The density, volume per atom and formation energy of 10 crystals that contain platinum follow. They were calculated with VASP, using PBEsol. The mean atomic mass is taken directly from the formula.

```
crystal        structure  density (g/cm³)  mean atomic mass (u)  volume per atom (Å³)  formation energy (eV/atom)
CoNi3Pt8           Pm-3m             16.2                149.64                15.291                      0.2772
NiAg2Au4Pt        P4/mmm             16.4                157.17                15.867                      0.0439
MnFe2Pt           I4/mmm             11.8                 90.43                12.772                      0.0139
NbPt           CsCl type             14.5                143.99                16.544                     -0.2843
Pt4As7N               R3             10.8                109.90                16.910                     -0.3018
Pt2Sb2PCl           P2_1              9.6                116.68                20.127                     -0.4127
Ni2PdPtSi2Ge2         Pm              9.2                 77.54                13.935                     -0.5151
Pd3PtSiGe3            Pm             10.1                 95.04                15.630                     -0.5424
TiPtRu2Si4            Pm              8.2                 69.68                14.129                     -0.6552
NiPdPt2Si2         P-4m2             11.7                101.91                14.474                     -0.6711
```

As a rule, the formation energy is higher where the density is higher. The rule is not strict. Not every pair fits. For NiPdPt2Si2 the density is 11.7 g/cm³ and the formation energy is -0.6711 eV/atom. For Pt2Sb2PCl they are 9.6 g/cm³ and -0.4127 eV/atom. The formation energy of NiPdPt2Si2 is lower, although its density is higher.